**Results for crystals that contain silicon: density and transverse speed of sound**

We calculated the density and transverse speed of sound of 11 crystals that contain silicon with PBEsol in VASP 6.6.1 and give the results in the table.

\begin{tabular}{lrrr}
\hline
crystal & structure & density (g/cm³) & transverse speed of sound (km/s) \\
\hline
HfTi3Ni4Si4 & P-43m & 6.43 & 3.912 \\
V3Si & Pm-3n & 5.97 & 2.651 \\
ScZrNi4Si4 & Cmmm & 5.96 & 3.640 \\
Si2PbN4 & P2\_1/m & 5.85 & 2.850 \\
SiSn2O4 & spinel & 5.69 & 2.145 \\
Si2GeSnO8 & Cmmm & 5.60 & 5.093 \\
Si2SnC3 & Cmc2\_1 & 4.90 & 5.434 \\
Ga2Si2O7 & C2/m & 4.46 & 3.690 \\
LiSiBSe4 & I-4 & 4.01 & 2.178 \\
MgSiO3 & R3c & 3.96 & 6.142 \\
LiAlSi & P4/nmm & 1.97 & 3.381 \\
\hline
\end{tabular}

The densities do not follow the transverse speeds of sound in any clear way in these data.